# Volume per atom and formation energy of crystals of space group P-31c

Below, 13 crystals of space group P-31c are compared by their volume per atom and formation energy. Every entry is a calculated result, obtained with PBEsol in Quantum ESPRESSO.

```
crystal    volume per atom (Å³)  formation energy (eV/atom)
Si6O                     13.044                      0.0912
Ge6O                     16.553                      0.0618
Ru3O                     12.105                      0.0316
LiGaPdH6                  8.344                     −0.0074
Pb6O                     26.356                     −0.1956
Sn6O                     23.032                     −0.2077
Mo3O                     13.030                     −0.3166
LiGaPdCl6                19.543                     −0.9732
Na3CrI6                  35.498                     −1.0564
Na3CrBr6                 28.327                     −1.3601
LiGaPdF6                 11.371                     −2.1173
Li2MnF6                  10.373                     −2.6768
Na3CrF6                  13.723                     −2.7536
```

The formation energy ranges from −2.7536 eV/atom for Na3CrF6 to 0.0912 eV/atom for Si6O. There is no discernible relation between the formation energy and the volume per atom in these data. The series Si6O 0.0912 eV/atom, Ge6O 0.0618 eV/atom, Sn6O −0.2077 eV/atom, Pb6O −0.1956 eV/atom shows no steady trend in the formation energy as one element moves down its group.